For 7 crystals that contain indium, we calculated the minimum direct gap, width of the top valence band and volume per atom with PBEsol, using the unnamed plane-wave code. The results are collected in the table below. The mean atomic mass is given for reference and follows from the formula, not from the calculations.

| crystal | structure | minimum direct gap (eV) | mean atomic mass (u) | top valence band width (eV) | volume per atom (Å³) |
|---|---|---|---|---|---|
| In2O3 | corundum | 1.17 | 55.53 | 0.22 | 12.8 |
| Cs2NaInH6 | Fm-3m | 1.62 | 40.97 | 0.57 | 16.6 |
| In2S3 | corundum | 0.68 | 65.16 | 0.46 | 22.0 |
| InP | wurtzite | 0.64 | 72.90 | 2.41 | 25.4 |
| InP | zinc blende | 0.57 | 72.90 | 2.92 | 25.4 |
| CdIn2Se4 | P-42m | 0.89 | 93.99 | 0.75 | 28.2 |
| TlInTe2 | I4/mcm | 0.39 | 143.60 | 1.22 | 31.5 |

- Of all entries, Cs2NaInH6 shows the largest minimum direct gap and TlInTe2 the smallest, at 1.62 eV and 0.39 eV respectively.
- A higher mean atomic mass is mostly accompanied by a smaller minimum direct gap in this set, though not in every case.
- An example that departs from the trend is CdIn2Se4. Its mean atomic mass of 93.99 u lies above the 72.90 u of InP (wurtzite), yet its minimum direct gap is larger: 0.89 eV against 0.64 eV.